### Calculated effective electron mass and mean nearest-neighbour distance of crystals that contain gallium

The calculations used r2SCAN in VASP and cover 20 crystals that contain gallium. For each, the table gives the effective electron mass and mean nearest-neighbour distance.

```
crystal            electron mass (mₑ)  mean nearest-neighbour distance (Å)
Al5Ga3Sb3As5 (Cm)                0.08                                2.504
Ga2In3P5 (I-4m2)                 0.10                                2.465
GaInP2 (Pmn2_1)                  0.10                                2.402
Al2GaSb3 (I-4m2)                 0.11                                2.669
Al2Ga2As3P (Cm)                  0.12                                2.411
Al5GaSb6 (Cm)                    0.14                                2.670
GaInBN3 (P3m1)                   0.19                                1.776
Al2GaInS6 (R3)                   0.20                                2.405
Y2GaInS6 (P-6m2)                 0.21                                2.531
Ga2CdO4 (spinel)                 0.23                                2.033
YAl4Ga3N8 (Cm)                   0.26                                1.918
ScAl2Ga3N6 (Cm)                  0.27                                1.927
Sc3GaInN5 (I4mm)                 0.32                                2.175
GaAlN2 (R-3m)                    0.33                                2.052
Al2GaB2As5 (Imm2)                0.35                                2.289
Sc3GaN4 (C2/c)                   0.37                                2.192
GaInCu2O4 (C2/m)                 0.47                                1.902
AlGaAg2O4 (P-6m2)                0.47                                1.995
ScGaCu2O4 (R-3m)                 0.49                                1.894
VGaC2 (P6_3mc)                   0.71                                1.908
```

VGaC2 shows the largest effective electron mass, 0.71 mₑ. At the other end, Al5Ga3Sb3As5 has the smallest effective electron mass, 0.08 mₑ. On the whole, the mean nearest-neighbour distance and the effective electron mass move in opposite directions, with a larger mean nearest-neighbour distance mostly matching a smaller effective electron mass. The tendency does not hold for Sc3GaN4 and GaInBN3. Although Sc3GaN4 has a larger mean nearest-neighbour distance, 2.192 Å compared with 1.776 Å, its effective electron mass of 0.37 mₑ is larger than the 0.19 mₑ of GaInBN3.